## Computed mean nearest-neighbour distance, elastic constant C33 and elastic constant C11, crystals that contain lead

For 12 crystals that contain lead, the table shows mean nearest-neighbour distance, elastic constant C33 and elastic constant C11. These are results of LDA calculations run in CP2K.

```
crystal,structure,mean nearest-neighbour distance (Å),C33 (GPa),C11 (GPa)
Pb6SeS5,P-3m1,2.9133,92.13,109
CdPbI4,P3m1,3.0709,23.15,38
La2SnPbO6,R-3,2.1538,123.05,217
Ge3Pb,P3m1,2.5040,120.69,104
ZnPbSe2,P3m1,2.5291,58.53,70
CaPbO3,R-3,2.1432,156.21,223
ZnPb2Te2S,P-3m1,2.8756,85.86,85
Pb3SeS2,I4/mmm,2.9002,159.76,109
SiGePbC,P3m1,2.0933,230.67,185
GePbC2,P-4m2,2.0418,258.58,330
SnPbSeC,P3m1,2.3953,28.31,165
Pb2SeS,R-3m,2.9351,89.99,107
```

- On the whole, the elastic constant C11 is lower where the mean nearest-neighbour distance is larger.
- Pb6SeS5 goes against this. Its mean nearest-neighbour distance is larger than that of ZnPbSe2 (2.9133 Å against 2.5291 Å), yet its elastic constant C11 is higher (109 GPa against 70 GPa).
- At the top of the range in mean nearest-neighbour distance stands CdPbI4, with 3.0709 Å. At the bottom stands GePbC2, with 2.0418 Å.